# Table of mean nearest-neighbour distance and density of states near the Fermi level for films with (110) faces

The mean nearest-neighbour distance and density of states near the Fermi level in this table belong to 13 films with (110) faces and result from calculations with PBE in CP2K.

| crystal | crystal structure | film | mean nearest-neighbour distance (Å) | DOS within 0.2 eV of the Fermi level (states/eV per atom) |
|---|---|---|---|---|
| LaPtGe(110) | I4_1md | 7.6 Å | 2.69 | 0.741 |
| TiSi(110) | rock salt | 7.2 Å | 2.51 | 0.921 |
| V2N(110) | I4_1/amd | 7.0 Å | 1.92 | 0.934 |
| Pd(110) | fcc | 12.5 Å | 2.75 | 2.340 |
| Pt(110) | fcc | 7.0 Å | 2.69 | 1.968 |
| CoMo2S4(110) | C2/m | 9.2 Å | 2.30 | 0.637 |
| YAuPb(110) | half-Heusler | 9.5 Å | 2.92 | 0.481 |
| WGe2(110) | I4/mmm | 14.0 Å | 2.62 | 0.573 |
| Ti2N(110) | I4_1/amd | 4.4 Å | 1.97 | 1.293 |
| Ti2HgSn(110) | – | 7 Å, Hg at the surface | 2.88 | 1.374 |
| HfCo2Sn(110) | – | 9 Å, Sn at the surface | 2.61 | 0.772 |
| Ta(110) | bcc | 9.4 Å | 2.78 | 1.334 |
| Al2NiRu(110) | P4/mmm | 8.4 Å | 2.51 | 0.548 |

The density of states near the Fermi level ranges from 0.481 states/eV per atom for YAuPb(110) up to 2.340 states/eV per atom for Pd(110). Knowing the density of states near the Fermi level of a crystal here tells you little about its mean nearest-neighbour distance. TiSi(110) (0.921 states/eV per atom) and V2N(110) (0.934 states/eV per atom) hardly differ in density of states near the Fermi level. Their mean nearest-neighbour distance values, 2.51 Å and 1.92 Å, differ clearly.